Calculated densities of states near the Fermi level of crystals that contain lanthanum

The following values of the densities of states near the Fermi level refer to 14 crystals that contain lanthanum and were obtained from r2SCAN calculations performed with GPAW 26.7.0. The crystal structures had been relaxed with PBEsol before these calculations were performed. While the other quantities are calculated, the mean atomic mass is fixed by the chemical formula.

| crystal | structure | DOS within 0.2 eV of the Fermi level (states/eV per atom) | mean atomic mass (u) |
|---|---|---|---|
| La2CdRh2 | P4/mbm | 0.661 | 119.21 |
| LaRh2Ge2 | I4/mmm | 0.486 | 98.00 |
| La2AlAs3 | P-6m2 | 0.367 | 88.26 |
| LaS | rock salt | 0.523 | 85.48 |
| LaIrSi3 | I4mm | 0.300 | 83.08 |
| LaRu2P2 | I4/mmm | 0.455 | 80.60 |
| LaNi2Ge2 | I4/mmm | 0.737 | 80.31 |
| LaZn5 | P6/mmm | 0.359 | 77.63 |
| LaRhSi3 | I4mm | 0.332 | 65.22 |
| LaNi2P2 | I4/mmm | 0.349 | 63.65 |
| KLaHfNbO6 | F-43m | 0.259 | 54.54 |
| LaFeO3 | R-3c | 0.327 | 48.55 |
| BaLaFe2O6 | Fm-3m | 0.238 | 48.39 |
| LaB6 | Pm-3m | 0.119 | 29.11 |

A tendency can be seen for the mean atomic mass to be higher in those crystals whose density of states near the Fermi level is higher. One departure from this pattern concerns LaNi2Ge2 and La2AlAs3. The density of states near the Fermi level of LaNi2Ge2 is higher (0.737 states/eV per atom against 0.367 states/eV per atom), while its mean atomic mass is lower (80.31 u against 88.26 u). Averaged over the 3 crystals that contain oxygen, the density of states near the Fermi level is 0.275 states/eV per atom. For the others it is 0.426 states/eV per atom.